This table holds calculated gap between filled and empty levels and maximum atomic spin moment for 12 point defects in crystals that contain caesium. The method was HSE06@PBE, and the program GPAW. Structural relaxation had been carried out earlier with PBEsol, not with the method of these calculations.

| crystal | crystal structure | defect | gap between filled and empty levels (eV) | max. spin moment of an atom (μB) |
|---|---|---|---|---|
| CsBrF4 | Immm | S-doped, cell of 24 atoms | 3.2 | 0.40 |
| CsCdBr3 | P6_3/mmc | Au-doped, cell of 30 atoms | 1.3 | 0.36 |
| Cs2PdBr4 | P4/mmm | Te-doped, cell of 28 atoms | 1.3 | 0.34 |
| CsBr | CsCl type | Br interstitial, cell of 33 atoms | 1.4 | 0.31 |
| Cs2O | Pnnm | N-doped, cell of 24 atoms | 1.7 | 0.30 |
| CsCl | CsCl type | F interstitial, cell of 33 atoms | 1.9 | 0.29 |
| Cs3ZnBr5 | I4/mcm | Ga-doped, cell of 36 atoms | 1.0 | 0.26 |
| Cs6ZnSnS6 | Cm | P-doped, cell of 28 atoms | 1.0 | 0.24 |
| CsBC7 | Amm2 | B vacancy, cell of 35 atoms | 1.3 | 0.21 |
| CsRbLiInCl6 | F-43m | Ge-doped, cell of 40 atoms | 0.8 | 0.20 |
| CsRbSiAs2 | Ima2 | Sn-doped, cell of 30 atoms | 0.7 | 0.16 |
| CsAgO | I4/mmm | 25% Pb | 0.9 | 0.13 |

Of all entries, S-doped CsBrF4 has the largest gap between filled and empty levels (3.2 eV) and Sn-doped CsRbSiAs2 the smallest (0.7 eV). A larger maximum atomic spin moment mostly goes together with a larger gap between filled and empty levels in this table. Against the tendency, Au-doped CsCdBr3 shows a larger maximum atomic spin moment than the F interstitial in CsCl (0.36 μB against 0.29 μB) together with a smaller gap between filled and empty levels (1.3 eV against 1.9 eV). Te-doped Cs2PdBr4 and N-doped Cs2O form a further pair that does not follow the tendency. For Te-doped Cs2PdBr4 the maximum atomic spin moment is 0.34 μB and for N-doped Cs2O it is 0.30 μB, so the maximum atomic spin moment of Te-doped Cs2PdBr4 is larger. The gap between filled and empty levels of Te-doped Cs2PdBr4, 1.3 eV, is still smaller than that of N-doped Cs2O, 1.7 eV.